The table below lists the electron affinity and band gap of 7 films that contain selenium. All values were calculated with PBE+D3(BJ) in VASP. The atomic positions and cell shapes were taken from earlier relaxations carried out with PBE.

| crystal | crystal structure | film | electron affinity (eV) | band gap (eV) |
|---|---|---|---|---|
| CdSe(110) | zinc blende | 13.1 Å | 4.6 | 1.1 |
| ZnHgSe2(11-20) | R3m | 8.5 Å | 4.6 | 1.0 |
| AlAgSeS(010) | Cc | 12.5 Å | 4.1 | 1.7 |
| BiSeI(010) | Pnma | 4.2 Å | 4.0 | 2.0 |
| NaGaSe2(101) | I4/mcm | 7.4 Å | 3.5 | 1.9 |
| KAg3Se2(110) | C2/m | 12.7 Å | 3.3 | 1.5 |
| Zn3TeSeS(010) | Cm | 4.1 Å | 3.2 | 2.5 |

In general, the electron affinity tends to be smaller where the band gap is larger. BiSeI(010) and KAg3Se2(110) do not follow the tendency. The band gap is 2.0 eV for BiSeI(010) and 1.5 eV for KAg3Se2(110), so larger for BiSeI(010), while the electron affinity of BiSeI(010) (4.0 eV) is larger than that of KAg3Se2(110) (3.3 eV).